### Calculated net spin moment per atom, work function and mean nearest-neighbour distance of films that contain iron

Net spin moment per atom, work function and mean nearest-neighbour distance, calculated with PBE in VASP, for 17 films that contain iron. Values are below.

| crystal | crystal structure | film | net moment per atom (μB) | work function (eV) | mean nearest-neighbour distance (Å) |
|---|---|---|---|---|---|
| FeNiPt2(110) | P4/mmm | 7.7 Å | 1.10 | 5.054 | 2.6166 |
| FeSe(10-10) | wurtzite | 13.5 Å | 1.26 | 5.000 | 2.3752 |
| Fe2TeSe(11-20) | P-6m2 | 6.0 Å | 1.11 | 4.984 | 2.3411 |
| FeMo2(001) | Fmmm | 6.4 Å | 0.77 | 4.972 | 2.5780 |
| FeCo(010) | Cmmm | 16.2 Å | 2.21 | 4.859 | 2.4308 |
| Fe3Ni(111) | Cu3Au type | 6.2 Å | 2.18 | 4.787 | 2.5240 |
| MnFeCoPt(110) | P4mm | 6.1 Å | 2.22 | 4.780 | 2.4834 |
| Fe2Co(001) | Fmmm | 18.1 Å | 2.32 | 4.750 | 2.4372 |
| FeB(001) | Pnma | 4.0 Å | 1.00 | 4.740 | 1.8669 |
| Fe2CoNi(110) | P4/mmm | 4.1 Å | 2.06 | 4.735 | 2.3748 |
| FeNi6(100) | C2/m | 4.1 Å | 1.02 | 4.729 | 2.4070 |
| Fe3Co2Ni(010) | Cmmm | 17.5 Å | 2.07 | 4.705 | 2.4394 |
| Fe3Pd(010) | Cmmm | 8.4 Å | 2.13 | 4.662 | 2.4973 |
| Mn3Fe3Pt2(111) | – | 9 Å, Mn at the surface | 2.52 | 4.577 | 2.6259 |
| FeRu(0001) | – | 9 Å, Fe at the surface | 1.19 | 4.430 | 2.5760 |
| LiFeAs(100) | P4/nmm | 3.8 Å | 0.72 | 4.146 | 2.4280 |
| Fe4Co(0001) | R-3m | 12.3 Å | 2.44 | 3.898 | 2.4047 |

Mean nearest-neighbour distance shows no clear dependence on net spin moment per atom in these rows. Net spin moment per atom runs from 0.72 μB for LiFeAs(100) up to 2.52 μB for Mn3Fe3Pt2(111). Split the table. The 6 crystals that contain cobalt have a mean net spin moment per atom of 2.22 μB. The remaining ones have 1.36 μB.